## Calculated work function and density of states near the Fermi level for films with (010) faces

For 19 films with (010) faces, work function and density of states near the Fermi level were computed at the optB88-vdW level with CP2K 2026.2, as listed below. Before the calculations, each structure was relaxed using PBEsol.

| crystal | crystal structure | film | work function (eV) | DOS within 0.2 eV of the Fermi level (states/eV per atom) |
|---|---|---|---|---|
| Ta2W3Mo(010) | Cmm2 | 6.8 Å | 5.0 | 0.891 |
| TaIrSi(010) | Pnma | 3.8 Å | 5.0 | 0.788 |
| Pt2SiGe(010) | P2_1/m | 5.5 Å | 4.9 | 0.470 |
| W3Mo2(010) | Fmmm | 8.9 Å | 4.9 | 0.845 |
| Nb2AsP(010) | Imm2 | 6.8 Å | 4.9 | 0.574 |
| TiGe2(010) | Fddd | 4.3 Å | 4.8 | 0.707 |
| TaNb3AsP3(010) | Cm | 8.4 Å | 4.8 | 0.625 |
| TiVSi4(010) | Amm2 | 3.5 Å | 4.8 | 1.148 |
| Si2GeC(010) | Cm | 5.2 Å | 4.6 | 0.195 |
| ZrTiSi4(010) | Amm2 | 3.6 Å | 4.5 | 1.016 |
| ReSb4(010) | P-1 | 6.5 Å | 4.4 | 0.541 |
| In2Te(010) | C2/m | 10.9 Å | 4.3 | 0.350 |
| HfTaSi(010) | Pnma | 7.2 Å | 4.1 | 0.792 |
| NbVC(010) | P2_1/m | 6.0 Å | 3.8 | 0.977 |
| Zr2HfN3(010) | C2/m | 4.8 Å | 3.7 | 0.627 |
| Ca2GeSn(010) | – | 9 Å, Ca at the surface | 3.6 | 0.658 |
| Zr2SiGe(010) | Pmn2_1 | 14.0 Å | 3.0 | 0.502 |
| HfTi2CN2(010) | Imm2 | 4.3 Å | 3.0 | 0.492 |
| BaCaGeSn(010) | – | 9 Å, Ba at the surface | 3.0 | 0.642 |

Averaged over the 3 crystals that contain hafnium, the work function is 3.6 eV. The remaining entries average 4.4 eV. Work function and density of states near the Fermi level look unrelated across these entries.